### Computed net spin moment per atom and density of states near the Fermi level for crystals that contain iron

The table below lists the net spin moment per atom and density of states near the Fermi level of 12 crystals that contain iron, calculated at the LAK level with VASP. Structural relaxation preceded these calculations and was done with PBE.

```
crystal             net moment per atom (μB)  DOS within 0.2 eV of the Fermi level (states/eV per atom)
FeNi2Pt (P-6m2)                          1.2                                                       1.10
Fe4NiPtIr2 (C2/m)                        1.9                                                       0.83
ZrNbFe4 (F-43m)                          1.3                                                       0.78
Fe2Ag3Pd3 (P4mm)                         1.0                                                       0.78
FeNi (C2/m)                              1.8                                                       0.69
Fe4Co3Ni (P4/mmm)                        2.3                                                       0.68
FeCo2Ni (P4/mmm)                         1.8                                                       0.65
FeSi (P6_3/mmc)                          1.1                                                       0.60
Mn3GaFe3Si (R3m)                         1.9                                                       0.55
MnFe3Co2 (P4/mmm)                        2.5                                                       0.44
FeBC (P6_3mc)                            1.0                                                       0.12
TaFeSn2O6 (P4/mmm)                       0.5                                                       0.03
```

Within this table, the density of states near the Fermi level and the net spin moment per atom show no clear relation to each other. The density of states near the Fermi level ranges from 0.03 states/eV per atom for TaFeSn2O6 to 1.10 states/eV per atom for FeNi2Pt. The 5 crystals that contain nickel have a mean density of states near the Fermi level of 0.79 states/eV per atom, while the remaining ones average 0.47 states/eV per atom.